This table lists the Fermi velocities of 14 crystals that contain oxygen, calculated with rev-vdW-DF2 in Quantum ESPRESSO. Unlike the other columns, the mean atomic mass is obtained from the formula alone.

```
crystal  structure  mean atomic mass (u)  mean Fermi velocity (×10⁵ m/s)
GaCuO2         R3m                    41                            1.73
GaAuO2        P4mm                    75                            6.09
GaAuO2         R3m                    75                            1.29
AuO2          R-3m                    76                            2.24
CuO      rock salt                    40                            4.65
CuO       wurtzite                    40                            2.25
IrTeO         P3m1                   112                            2.24
GaCuO2        P4mm                    41                            5.30
CuO         P4/nmm                    40                            4.95
CoSO          P3m1                    36                            1.92
CsGaO2      P4/mmm                    59                            3.00
TlAuO2        P4mm                   108                            3.66
CuSnO2          Pm                    54                            3.52
CdO      rock salt                    64                            2.24
```

The values of the Fermi velocity and of the mean atomic mass appear unrelated across these crystals. CuO (wurtzite) and IrTeO have nearly the same Fermi velocity (2.25 ×10⁵ m/s and 2.24 ×10⁵ m/s) but clearly different values of the mean atomic mass (40 u and 112 u).